# Crystals of three elements: Fermi velocity and density of states near the Fermi level

The entries in the table are the Fermi velocity and density of states near the Fermi level of 19 crystals of three elements, computed with r2SCAN in VASP. The atomic positions and cell shapes had already been relaxed with PBE before the present calculations. The mean atomic mass is simply obtained from the formula, whereas the other values come from the calculations.

| crystal | mean Fermi velocity (×10⁵ m/s) | DOS within 0.2 eV of the Fermi level (states/eV per atom) | mean atomic mass (u) |
|---|---|---|---|
| TiVC2 (R-3m) | 4.18 | 0.4 | 30.7 |
| ZrVC2 (R-3m) | 4.14 | 0.4 | 41.5 |
| Mn2PBr (R3m) | 1.73 | 0.6 | 55.2 |
| NbAlCo2 (P4/mmm) | 4.16 | 0.7 | 59.4 |
| TiWC2 (R-3m) | 6.02 | 0.3 | 63.9 |
| AlNiAg (I4mm) | 7.39 | 0.4 | 64.5 |
| TiCo2Mo (Heusler) | 3.45 | 0.6 | 65.4 |
| HfNbC2 (P4/mmm) | 7.46 | 0.3 | 73.9 |
| NiCuRu (P3m1) | 3.15 | 1.1 | 74.4 |
| CoPdGe (P3m1) | 3.78 | 0.6 | 79.3 |
| InCu2Ag (F-43m) | 13.21 | 0.3 | 87.4 |
| MnCoTe2 (P-3m1) | 7.05 | 0.3 | 92.3 |
| TiCu2Au (F-43m) | 3.35 | 0.8 | 93.0 |
| TiTaGe2 (R-3m) | 4.21 | 0.6 | 93.5 |
| InCuPd (P3m1) | 8.86 | 0.3 | 94.9 |
| Co2PdPt (Cmmm) | 3.79 | 0.8 | 104.8 |
| Ag2AuSn (Heusler) | 11.66 | 0.3 | 132.9 |
| Ba2NdIn (Heusler) | 1.18 | 2.0 | 133.4 |
| InBBi2 (R3m) | 6.62 | 0.5 | 135.9 |

The Fermi velocity ranges from 1.18 ×10⁵ m/s for Ba2NdIn to 13.21 ×10⁵ m/s for InCu2Ag. There is a general tendency in the table for the density of states near the Fermi level to be lower when the Fermi velocity is higher. Co2PdPt and Mn2PBr go against this trend. Co2PdPt has the higher Fermi velocity of the two (3.79 ×10⁵ m/s against 1.73 ×10⁵ m/s), yet its density of states near the Fermi level, 0.8 states/eV per atom, is higher than that of Mn2PBr, 0.6 states/eV per atom. Among the entries, 3 crystals contain silver. Their Fermi velocity averages 10.75 ×10⁵ m/s, while the others average 4.57 ×10⁵ m/s.